The table lists density and volume per atom for 8 crystals that contain tellurium, calculated with PET-OMat-S in UPET. The mean atomic mass column comes from the formula alone.

| crystal | structure | density (g/cm³) | volume per atom (Å³) | mean atomic mass (u) |
|---|---|---|---|---|
| TeS3 | R-3c | 4.2 | 21.94 | 55.95 |
| Ga2TeS | Ima2 | 4.6 | 26.80 | 74.78 |
| InCuTeS | I2_12_12_1 | 5.4 | 26.17 | 84.51 |
| Ga2HgTe4 | I-4 | 6.0 | 33.85 | 121.49 |
| Sn3Te2Se | I4/mmm | 6.1 | 31.21 | 115.05 |
| ZnCdCu4Pb2Te8 | Amm2 | 6.2 | 31.04 | 116.70 |
| YAgTe2 | P-42_1m | 6.3 | 29.89 | 112.99 |
| GeBi2Te4 | I-4m2 | 6.9 | 34.22 | 143.00 |

- On the whole, the mean atomic mass is higher where the volume per atom is larger.
- Compared with InCuTeS, Ga2TeS has the larger volume per atom (26.80 Å³ against 26.17 Å³), yet its mean atomic mass of 74.78 u is lower than the 84.51 u of InCuTeS.
- The volume per atom is largest for GeBi2Te4 (34.22 Å³) and smallest for TeS3 (21.94 Å³).